Below are the calculated minimum direct gaps of 10 crystals that contain barium. The calculations used PW91 as implemented in FLEUR. Structural relaxation was carried out in advance with LDA, and the values were calculated for those structures. The mean atomic mass in the table comes from the formula of each crystal rather than from the calculations.

\begin{tabular}{lrr}
\hline
crystal & minimum direct gap (eV) & mean atomic mass (u) \\
\hline
BaAuTeF (P4/nmm) & 0.66 & 120.22 \\
Ba2I2O (Ibam) & 3.04 & 108.89 \\
BaAgTeF (P4/nmm) & 1.77 & 97.95 \\
Ba2Br2O (Ibam) & 3.26 & 90.09 \\
BaCuTeF (P4/nmm) & 0.85 & 86.87 \\
BaLiTeF (P4/nmm) & 2.65 & 72.72 \\
Ba2Cl2O (Ibam) & 3.29 & 72.31 \\
BaCaHf2O6 (P4/mmm) & 3.88 & 63.04 \\
BaZr2PbO6 (P4/mmm) & 3.59 & 62.30 \\
BaSrZr2O6 (Fm-3m) & 3.37 & 50.34 \\
\hline
\end{tabular}

The minimum direct gap ranges from 0.66 eV for BaAuTeF to 3.88 eV for BaCaHf2O6. There is a general tendency for a higher mean atomic mass to go with a smaller minimum direct gap.

The comparison of Ba2I2O with BaCuTeF runs against the tendency: the mean atomic mass of Ba2I2O is higher (108.89 u against 86.87 u), whereas its minimum direct gap is larger (3.04 eV against 0.85 eV). The 4 crystals that contain tellurium have a mean minimum direct gap of 1.48 eV, compared with 3.40 eV for the others. Within the series BaCuTeF 0.85 eV, BaAgTeF 1.77 eV, BaAuTeF 0.66 eV, where one element is replaced by the next one down its group, the minimum direct gap follows no steady direction.